# Crystals that contain manganese compared by degrees of spin polarisation near the Fermi level

Below are degrees of spin polarisation near the Fermi level of 12 crystals that contain manganese. None of the values is measured. They were computed in VASP 6.6.1 with TPSS. All crystal structures come from an earlier relaxation with PBEsol. Unlike the other columns, the mean atomic mass is taken from the formula.

```
crystal        structure  degree of spin polarisation (%)  mean atomic mass (u)
MnFe2Ni2Pt3         Pmmm                            39.80                108.66
MnGa2SiO6          P-6m2                             4.76                 31.85
Mn2Cu3              C2/m                            37.16                 60.10
MnCrP8                C2                            55.65                 35.47
MnBeN2          P6_3/mmc                            96.38                 22.99
MnNi3         Cu3Au type                             5.18                 57.75
MnFeNiPt            Pmmm                            23.76                 91.14
MnAu3               Cmmm                            28.32                161.46
CaMn2AsP            I4mm                            22.81                 51.17
MnTe           NiAs type                            26.76                 91.27
MnCu3               Cmmm                            35.65                 61.39
MnAl5Co2NiPt          Pm                            13.28                 56.15
```

The highest degree of spin polarisation near the Fermi level belongs to MnBeN2, at 96.38 %. The lowest belongs to MnGa2SiO6, at 4.76 %. In this set, the degree of spin polarisation near the Fermi level does not follow the mean atomic mass in any clear way.